This table gives calculated estimated Vickers hardness and longitudinal speed of sound of 8 crystals that contain silicon. The calculations were done with SevenNet-l3i5 in SevenNet.

| crystal | estimated Vickers hardness (GPa) | longitudinal speed of sound (km/s) |
|---|---|---|
| Si3Sn7 (R3m) | 2.47 | 3.62 |
| SiGeSn2 (P-4m2) | 3.45 | 4.14 |
| Si3Ge5Sn2 (I-4m2) | 3.99 | 4.69 |
| Si2Ge3Sn (Pmn2_1) | 4.37 | 4.82 |
| Si7Ge5 (P3m1) | 6.19 | 6.19 |
| Si16GeC3 (P1) | 6.66 | 7.66 |
| Si3Ge (P-4m2) | 6.67 | 6.86 |
| Si11Ge (P3m1) | 7.08 | 7.73 |

At 7.73 km/s, the longitudinal speed of sound of Si11Ge is the highest in the table. At 3.62 km/s, that of Si3Sn7 is the lowest. For most crystals, the higher the longitudinal speed of sound, the higher the estimated Vickers hardness. Si16GeC3 and Si3Ge go against this. Si16GeC3 has the higher longitudinal speed of sound (7.66 km/s against 6.86 km/s), yet its estimated Vickers hardness, 6.66 GPa, is lower than that of Si3Ge, 6.67 GPa. The mean longitudinal speed of sound is 4.32 km/s among the 4 crystals that contain tin and 7.11 km/s among the others.